This table lists change in volume per atom, distance to the site's neighbours and substitution energy for 18 iron-doped crystals, all calculated with PET-OMat-S in UPET.

| crystal | crystal structure | defect | change in volume (%) | mean distance to neighbours (Å) | substitution energy (eV) |
|---|---|---|---|---|---|
| In2AsP | P3m1 | Fe-doped, cell of 36 atoms | -1.80 | 2.4029 | 1.5 |
| Al3NiPt | P3m1 | Fe-doped, cell of 30 atoms | -1.20 | 2.5669 | 2.0 |
| Ag | fcc | Fe-doped, cell of 27 atoms | -0.93 | 2.8946 | 1.3 |
| Sr3CrN3 | P6_3/m | Fe-doped, cell of 28 atoms | -0.93 | 1.7604 | 1.3 |
| AgPt3 | Cu3Au type | Fe-doped, cell of 32 atoms | -0.92 | 2.7658 | -1.0 |
| AlCu | C2/m | Fe-doped, cell of 30 atoms | -0.82 | 2.6829 | 1.1 |
| Ir | fcc | Fe-doped, cell of 27 atoms | -0.80 | 2.7060 | -0.2 |
| NiSi2 | fluorite | Fe-doped, cell of 48 atoms | -0.77 | 2.3124 | -0.7 |
| Zn2NiPd | Pmmm | Fe-doped, cell of 32 atoms | -0.70 | 2.6746 | 1.7 |
| LiPd2Sn | Heusler | Fe-doped, cell of 32 atoms | -0.64 | 2.7188 | 1.7 |
| TaNbAl6 | P4/mmm | Fe-doped, cell of 32 atoms | -0.44 | 2.8010 | 1.1 |
| CoRh | Amm2 | Fe-doped, −1.2% biaxial strain in the (10-10) plane, cell of 32 atoms | -0.06 | 2.5873 | -0.1 |
| TiCrN2 | P4/mmm | Fe-doped, cell of 32 atoms | 0.11 | 2.1326 | 0.9 |
| Co | hcp | Fe-doped, cell of 36 atoms | 0.17 | 2.4926 | 0.1 |
| HfCo2 | cubic Laves | Fe-doped, cell of 24 atoms | 0.36 | 2.4143 | 0.1 |
| ScNi2 | cubic Laves | Fe-doped, cell of 24 atoms | 0.40 | 2.4099 | 0.5 |
| AlN | zinc blende | Fe-doped, cell of 54 atoms | 0.47 | 1.9739 | 4.1 |
| NbCrMo2N4 | P-6m2 | Fe-doped, cell of 32 atoms | 1.11 | 2.1513 | 1.5 |

If you try to line up distance to the site's neighbours against substitution energy here, no pattern really shows up.